A table of density of states near the Fermi level and substitution energy for point defects in crystals that contain carbon

The table lists the density of states near the Fermi level and substitution energy of 7 point defects in crystals that contain carbon, which I calculated with PBEsol in ABINIT.

```
crystal,crystal structure,defect,DOS within 0.4 eV of the Fermi level (states/eV per atom),substitution energy (eV)
MoSiC2,P3m1,"Sb-doped, cell of 32 atoms",0.37,2.8
Ta4NbC5,C2/m,"W-doped, cell of 30 atoms",0.33,1.7
SiC,Pmma,"P-doped, cell of 32 atoms",0.20,1.5
TaNbSi2C4,P3m1,"Ga-doped, cell of 32 atoms",0.35,0.8
Ti2AlC,P6_3/mmc,"Ta-doped, cell of 32 atoms",0.39,0.1
Zr2Hf2CN3,R3m,"Sc-doped, cell of 32 atoms",0.27,0.0
VAlC2,P3m1,"Nb-doped, +2% biaxial strain in the (0001) plane, cell of 32 atoms",0.34,-0.1
```

The highest density of states near the Fermi level I found is that of Ta-doped Ti2AlC (0.39 states/eV per atom). The lowest density of states near the Fermi level is that of P-doped SiC (0.20 states/eV per atom). Across these crystals, the substitution energy shows no clear dependence on the density of states near the Fermi level. I treat the defects as neutral and give their energies for exchange of atoms with the pure elements.